The table below collects the mean nearest-neighbour distance and ionisation energy of 8 films that contain iodine, all of which were calculated with PBEsol in Quantum ESPRESSO 7.5.

| crystal | crystal structure | film | mean nearest-neighbour distance (Å) | ionisation energy (eV) |
|---|---|---|---|---|
| CaHgI2F2(11-20) | R-3m | 3.9 Å | 2.3888 | 6.521 |
| Cd2P3I(001) | C2/c | 11.1 Å | 2.4628 | 4.993 |
| PbI2(001) | rutile | 11.8 Å | 3.0848 | 5.863 |
| KI(001) | – | 10 Å, K at the surface | 3.4738 | 5.708 |
| Rb2ICl(110) | P4/mmm | 5.8 Å | 3.3418 | 5.368 |
| LiIO3(10-10) | P6_3 | 18.7 Å | 1.8781 | 6.457 |
| Cs2KI3(001) | – | 10 Å, Cs at the surface | 3.5025 | 4.837 |
| AgIO4(100) | I-42m | 5.2 Å | 1.8861 | 6.958 |

Within this set, AgIO4(100) has the highest ionisation energy, at 6.958 eV, whereas Cs2KI3(001) has the lowest ionisation energy, at 4.837 eV. Broadly speaking, the ionisation energy falls as the mean nearest-neighbour distance rises in this set, so that crystals with a larger mean nearest-neighbour distance mostly show a lower ionisation energy. An exception can be seen in KI(001) compared with Cd2P3I(001), since KI(001) has a larger mean nearest-neighbour distance (3.4738 Å as opposed to 2.4628 Å) but a higher ionisation energy (5.708 eV as opposed to 4.993 eV).